Calculated elastic constant C12, elastic constant C44, elastic constant C11 and band gap of 6 crystals that contain selenium (PBE+D3(BJ), VASP 6.6.1).

| crystal | structure | C12 (GPa) | C44 (GPa) | C11 (GPa) | band gap (eV) |
|---|---|---|---|---|---|
| AsPTe2Se | R3m | 23.6 | 28.3 | 116.2 | 0.3 |
| CdSe | rock salt | 41.0 | 25.1 | 126.0 | 0.0 |
| TiTeSe | P3m1 | 24.9 | 22.1 | 96.6 | 0.0 |
| HgSe | P3_221 | 14.2 | 19.3 | 46.1 | 0.6 |
| ZrHfSeS3 | P3m1 | 26.4 | 12.8 | 135.7 | 0.4 |
| Mg3Te2Se | P3m1 | 31.7 | 10.4 | 61.3 | 1.9 |

Crystals with a higher elastic constant C44 mostly have a smaller band gap. The trend does not hold for AsPTe2Se and TiTeSe. AsPTe2Se has the higher elastic constant C44, 28.3 GPa against 22.1 GPa, but its band gap is larger, 0.3 eV against 0.0 eV.